# Computed band gaps of selected crystals that contain arsenic

Below are the band gaps of 11 crystals that contain arsenic. The values are results of HSE03 calculations carried out with VASP. Before the calculations, the structures were relaxed using r2SCAN. The mean atomic mass depends only on the formula and is therefore not a calculated result.

```
crystal                band gap (eV)  mean atomic mass (u)
Al3Ga2As4P (Imm2)              1.891                 55.11
TaRuAs (half-Heusler)          1.131                118.98
Mg6Sb3As (R-3m)                0.577                 58.60
Ga5As4P (R3m)                  1.393                 67.93
GaAs (zinc blende)             1.207                 72.32
GaAs (Pa-3)                    0.000                 72.32
In4AsN3 (Cm)                   0.000                 72.03
Ga3InAs4 (Amm2)                0.620                 77.96
Mg4As2Se (P-6m2)               1.121                 46.58
Al3In2Sb2As3 (R3m)             0.192                 77.89
Al5Ga3Sb4As4 (Pm)              0.589                 70.68
```

No clear relation between the mean atomic mass and the band gap can be seen in this table. Of the crystals in the table, 3 contain indium. Their mean band gap is 0.271 eV, while that of the others is 0.989 eV. GaAs (zinc blende) and In4AsN3 have nearly the same mean atomic mass (72.32 u and 72.03 u) but clearly different band gaps (1.207 eV and 0.000 eV). These results do not indicate whether every listed crystal can be made. Some of the crystals exist only on paper.